## Formation energy and maximum atomic spin moment of crystals that contain cobalt

Below you will find 10 crystals that contain cobalt, together with their formation energy and maximum atomic spin moment. These numbers were calculated using VASP and PBE. The mean atomic mass is included for comparison. It follows from the formula rather than from the calculations.

```
crystal,structure,formation energy (eV/atom),mean atomic mass (u),max. spin moment of an atom (μB)
Ti4FeCo3,Im-3m,-0.41,53,0.9
Co6Sn5B2,P-62m,-0.15,75,0.0
Co5Ir3Si8,Cm,-0.58,69,0.5
VCo2Sn,Heusler,-0.08,72,1.0
Zr6Ga7Co8Ni8,Fm-3m,-0.47,68,0.0
Y2In8Co,P4/mmm,-0.32,105,0.0
Al2CoB6,R-3m,-0.03,20,1.5
Cr13CoP6,P3m1,-0.34,46,0.0
Fe2Co4SiPb,R-3m,-0.02,73,2.7
CoIr3C,P4/mmm,0.48,130,1.5
```

In most cases, a crystal whose maximum atomic spin moment is larger also has a higher formation energy. Not every pair follows this. The formation energy of Ti4FeCo3 (-0.41 eV/atom) is lower than that of Co6Sn5B2 (-0.15 eV/atom), even though Ti4FeCo3 has a larger maximum atomic spin moment, 0.9 μB against 0.0 μB. Comparing Co5Ir3Si8 with Y2In8Co gives another counter-example. Of the two, Co5Ir3Si8 has the larger maximum atomic spin moment, 0.5 μB rather than 0.0 μB, and yet the formation energy of Co5Ir3Si8, -0.58 eV/atom, is lower than the -0.32 eV/atom found for Y2In8Co.